Elastic constant C12, elastic constant C13 and minimum optical phonon frequency of crystals of space group P3m1

Calculated elastic constant C12, elastic constant C13 and minimum optical phonon frequency of 13 crystals of space group P3m1. Method PET-OMat-S, program UPET 0.3.1.

```
crystal     C12 (GPa)  C13 (GPa)  min. optical phonon at Γ (cm⁻¹)
TaNbMoP3          111      141.1                           136.38
MgCoO2            106       93.4                           127.41
CoNi2W2Si4        140      155.3                            95.38
Zr2TiMoN4         120      167.4                            94.61
AlGaBN3           196       98.1                            88.54
CoCu2Ru           127       98.3                            85.24
HfTi2W3N6         175      203.3                            65.49
CoPtRuSi6         115      144.1                            62.12
CuAg2Ru           127       83.3                            51.37
Al3BiSbP           33       27.1                            38.37
CdCu2HgS4          50       45.9                            25.58
Ge2SnPb            24       21.8                            22.63
Al3Ga3SbN5         90       27.4                            17.49
```

Minimum optical phonon frequency ranges from 17.49 cm⁻¹ for Al3Ga3SbN5 to 136.38 cm⁻¹ for TaNbMoP3. Elastic constant C13 and minimum optical phonon frequency tend to rise together in this table. An exception is HfTi2W3N6: its elastic constant C13 is higher than that of MgCoO2 (203.3 GPa against 93.4 GPa), yet its minimum optical phonon frequency is lower (65.49 cm⁻¹ against 127.41 cm⁻¹).